Computed electronic permittivity and formation energy for a set of crystals of space group R3

I calculated the electronic permittivity and formation energy of 7 crystals of space group R3 with r2SCAN+D3(BJ), using the unnamed plane-wave code, and the values are collected below.

```
crystal     electronic relative permittivity  formation energy (eV/atom)
TiZn2SnO6                                4.8                      −2.193
Sc3Ga2InN6                               6.2                      −1.190
MgTiZnSnO6                               4.4                      −2.502
Mg2TiSnO6                                4.0                      −2.795
CaMgSn2O6                                3.6                      −2.447
Sc3GaIn2N6                               6.3                      −1.121
YAl3O6                                   3.5                      −3.416
```

- In general, where the formation energy is higher, the electronic permittivity tends to be higher too.
- Compared with MgTiZnSnO6, CaMgSn2O6 has a higher formation energy (−2.447 eV/atom against −2.502 eV/atom) and still an electronic permittivity that is lower (3.6 against 4.4).
- The highest formation energy I found is that of Sc3GaIn2N6 (−1.121 eV/atom). The lowest formation energy is that of YAl3O6 (−3.416 eV/atom).

I cannot tell from calculations of this kind whether all of these crystals can be made, and some exist only on paper.